**Density of states near the Fermi level, maximum atomic spin moment and degree of spin polarisation near the Fermi level in a set of crystals of three elements**

To get a feel for how such data can be read, we start from a table of 8 crystals of three elements. Their density of states near the Fermi level, maximum atomic spin moment and degree of spin polarisation near the Fermi level were calculated with PBE+rVV10L in VASP. For these calculations we started from crystal structures that had been relaxed with PBE. One column needs no calculation at all: the mean atomic mass comes straight from the formula of each crystal.

```
crystal,structure,mean atomic mass (u),DOS within 0.2 eV of the Fermi level (states/eV per atom),max. spin moment of an atom (μB),degree of spin polarisation (%)
TiFeO3,R-3,30.3,0.441,3.58,100
MnNiP,P-62m,48.2,0.641,2.42,55
FeNiPt,Imm2,103.2,0.827,2.91,48
VCrO3,R3,30.2,0.718,2.54,26
LaFe3Sn2,P6/mmm,90.6,0.980,2.35,20
Fe3CoB2,Fmm2,41.3,0.735,1.95,17
LaRu3Sn2,P6/mmm,113.3,1.102,0.35,16
FeCoO3,R-3,32.6,0.810,3.28,5
```

If we sort the table by degree of spin polarisation near the Fermi level, TiFeO3 comes out on top with 100 %, and FeCoO3 sits at the bottom with 5 %. In most cases, the crystal with the higher degree of spin polarisation near the Fermi level of a pair is also the one whose density of states near the Fermi level is lower, so one property tends to fall as the other rises.

An exception can be found in FeNiPt and Fe3CoB2. With 48 %, FeNiPt has a higher degree of spin polarisation near the Fermi level than Fe3CoB2 with 17 %, yet its density of states near the Fermi level (0.827 states/eV per atom) is higher than the density of states near the Fermi level of Fe3CoB2 (0.735 states/eV per atom). Likewise, LaFe3Sn2 and FeCoO3 do not follow the pattern. With 20 %, LaFe3Sn2 has the higher degree of spin polarisation near the Fermi level, compared with 5 % for FeCoO3, and yet the density of states near the Fermi level of LaFe3Sn2, which is 0.980 states/eV per atom, is higher than that of FeCoO3, which is 0.810 states/eV per atom.